## Ionisation energy, net spin moment per atom and electron affinity calculated for films that contain tellurium

Below are the calculated ionisation energy, net spin moment per atom and electron affinity of 9 films that contain tellurium. All values come from PBEsol calculations in GPAW.

```
crystal          crystal structure    film  ionisation energy (eV)  net moment per atom (μB)  electron affinity (eV)
Tl2FeGeTe4(100)              I-42m  12.3 Å                   4.798                      0.50                    4.65
CrPtTe4(10-10)               P-3m1   3.4 Å                   4.876                      0.67                    4.38
CrAgTeSe(11-20)                R3m   4.3 Å                   5.262                      0.75                    5.19
MnZnCdTe3(010)                Imm2   8.8 Å                   4.726                      0.83                    4.26
CrCdTe2(010)                   R3m   4.5 Å                   4.185                      1.00                    4.17
CrCdTeS(11-20)                P3m1   3.8 Å                   4.308                      1.00                    4.29
MnHgTe2(11-20)                 R3m   4.5 Å                   4.499                      1.25                    4.36
MnZnTe2(11-20)                 R3m   8.7 Å                   4.694                      1.25                    4.51
MnCdTeSe(11-20)                R3m   4.4 Å                   4.677                      1.25                    4.13
```

Crystals with a larger net spin moment per atom mostly have a lower ionisation energy. MnZnTe2(11-20) and CrCdTe2(010) run against this tendency. The net spin moment per atom is 1.25 μB for MnZnTe2(11-20) and 1.00 μB for CrCdTe2(010), but the ionisation energy of MnZnTe2(11-20), 4.694 eV, is higher than that of CrCdTe2(010), 4.185 eV. Of the crystals in the table, 4 contain manganese. Their mean net spin moment per atom is 1.15 μB, while the others average 0.78 μB.